For 15 crystals of space group P4/mmm I computed the volumes per atom with r2SCAN. The calculations were carried out in VASP, and the table summarizes the results. The mean atomic mass follows from the formula and does not depend on the calculations.

| crystal | volume per atom (Å³) | mean atomic mass (u) |
|---|---|---|
| Mg3Ag2P2S | 17.932 | 47.8 |
| Mg2ZrTiO6 | 12.440 | 28.4 |
| CdCu | 15.801 | 88.0 |
| Al2Co3Mo | 11.688 | 54.5 |
| KHf2AlO6 | 13.074 | 51.9 |
| Ba2NbAlO6 | 12.857 | 49.1 |
| RhRu | 13.654 | 102.0 |
| Ni3PtGe4 | 13.499 | 82.7 |
| LaMgNO | 15.310 | 48.3 |
| Al2AsP | 17.102 | 40.0 |
| AuRh | 15.767 | 149.9 |
| Ca2Cr2O5 | 11.896 | 29.3 |
| GeSnTe2 | 29.552 | 111.6 |
| Ca2MgAsN | 19.239 | 38.7 |
| TiTa2Ru3 | 15.314 | 118.8 |

In this table I find no clear relation between the volume per atom and the mean atomic mass.